The mean nearest-neighbour distance and Drude plasma energy of crystals that contain platinum

I ran r2SCAN calculations in the unnamed code for 16 crystals that contain platinum, and the table below gives the mean nearest-neighbour distance and Drude plasma energy that came out of them.

| crystal | structure | mean nearest-neighbour distance (Å) | Drude plasma energy (eV) |
|---|---|---|---|
| LaPt2 | cubic Laves | 2.93 | 3.1 |
| CdPt | P4/mmm | 2.85 | 7.3 |
| ScPt | CsCl type | 2.84 | 7.5 |
| AuPt3 | I4/mmm | 2.81 | 6.0 |
| PtIrWMo | Pmm2 | 2.73 | 5.5 |
| PtRhMo2 | P4mm | 2.69 | 5.9 |
| Cu2AgPt | I-4m2 | 2.67 | 6.8 |
| PtRu5 | R32 | 2.66 | 5.9 |
| PtRu2 | Immm | 2.64 | 7.1 |
| PtRu3 | Pmmm | 2.63 | 8.1 |
| Al2PtIr | Heusler | 2.63 | 6.5 |
| Cu2Pt | Cmcm | 2.59 | 5.7 |
| CuPt | Pmmn | 2.56 | 5.7 |
| CuPt4Ir | I422 | 2.56 | 3.5 |
| Al3NiCuPt | P4mm | 2.55 | 6.3 |
| Pt3Si2 | P-3m1 | 2.46 | 7.3 |

The mean nearest-neighbour distance ranges from 2.46 Å for Pt3Si2 up to 2.93 Å for LaPt2. In this set of crystals, knowing the Drude plasma energy tells you little about the mean nearest-neighbour distance.